For 10 crystals of space group Pnma, density of states near the Fermi level and mean nearest-neighbour distance were calculated with r2SCAN, using VASP. The table gives the results.

```
crystal  DOS within 0.2 eV of the Fermi level (states/eV per atom)  mean nearest-neighbour distance (Å)
PdB                                                           0.33                                1.976
CrP                                                           0.74                                2.295
AlCo                                                          0.81                                2.453
MoP                                                           0.46                                2.456
GaIr                                                          0.47                                2.546
AlPd                                                          0.25                                2.567
PdSn                                                          0.23                                2.668
GaCd                                                          0.34                                2.748
LaSi                                                          0.83                                2.834
ZrTe                                                          0.39                                2.885
```

2.885 Å for ZrTe is the largest mean nearest-neighbour distance listed. The smallest is 1.976 Å, for PdB. In this table, mean nearest-neighbour distance and density of states near the Fermi level show no clear relation. AlCo and MoP have nearly the same mean nearest-neighbour distance, 2.453 Å and 2.456 Å. Their density of states near the Fermi level differs clearly: 0.81 states/eV per atom against 0.46 states/eV per atom.